Crystals that contain bismuth: elastic constant C33 and shear modulus

Below are PBEsol results for 9 crystals that contain bismuth. The calculations were run in VASP and give the elastic constant C33 and shear modulus of each crystal. These calculations say nothing about whether all the crystals can be made. A few of them exist only on paper.

| crystal | structure | C33 (GPa) | shear modulus (GPa) |
|---|---|---|---|
| LiBiH6 | R-3 | 34.0 | 12.4 |
| BaLiBi | P6_3/mmc | 39.3 | 23.0 |
| LiBiTe2 | R-3m | 49.8 | 20.6 |
| NaBi | P4/mmm | 51.4 | 17.1 |
| GaIn2Bi2P | I-4m2 | 64.0 | 19.3 |
| Bi2O3 | P-3m1 | 142.3 | 35.6 |
| AlBBiAs | R3m | 165.5 | 46.2 |
| NaSn2BiO6 | R3 | 176.1 | 63.7 |
| ScGaBi2O6 | R-3 | 180.4 | 66.1 |

The shear modulus of ScGaBi2O6 is the highest in this set, at 66.1 GPa. At the other end, LiBiH6 has a shear modulus of 12.4 GPa. Crystals with a higher elastic constant C33 tend to have a higher shear modulus. The trend is not strict. The trend does not hold for NaBi and BaLiBi. NaBi has a higher elastic constant C33 than BaLiBi (51.4 GPa and 39.3 GPa). Its shear modulus of 17.1 GPa is still lower than the 23.0 GPa of BaLiBi.